### Results for films with (100) faces: electron affinity, minimum direct gap and ionisation energy

The following table holds electron affinity, minimum direct gap and ionisation energy of 7 films with (100) faces, as computed with revPBE in VASP. Before these calculations, another method, PBEsol, relaxes the crystal structures.

```
crystal	crystal structure	film	electron affinity (eV)	minimum direct gap (eV)	ionisation energy (eV)
TiO2(100)	Pbcn	9.1 Å	5.157	2.5	7.635
CsHF2(100)	–	9 Å, F at the surface	0.967	6.3	7.304
CaLi2SiO4(100)	I-42m	12.6 Å	2.647	4.1	6.732
Cs3H3Br2F4(100)	–	9 Å, Br at the surface	1.883	4.3	6.189
YAlO3(100)	Pnma	8.0 Å	2.546	3.6	6.120
SiGe(100)	Iba2	6.8 Å, H-capped	3.596	0.9	4.168
NaCuSe(100)	P4/nmm	6.0 Å	2.917	0.4	3.323
```

Among these crystals, CsHF2(100) shows the largest minimum direct gap (6.3 eV), while NaCuSe(100) shows the smallest (0.4 eV). The minimum direct gap and the electron affinity tend to move in opposite directions: a larger minimum direct gap usually comes with a smaller electron affinity. Compare TiO2(100) with NaCuSe(100): the minimum direct gap of TiO2(100) is larger (2.5 eV against 0.4 eV), and still its electron affinity is larger, at 5.157 eV against 2.917 eV.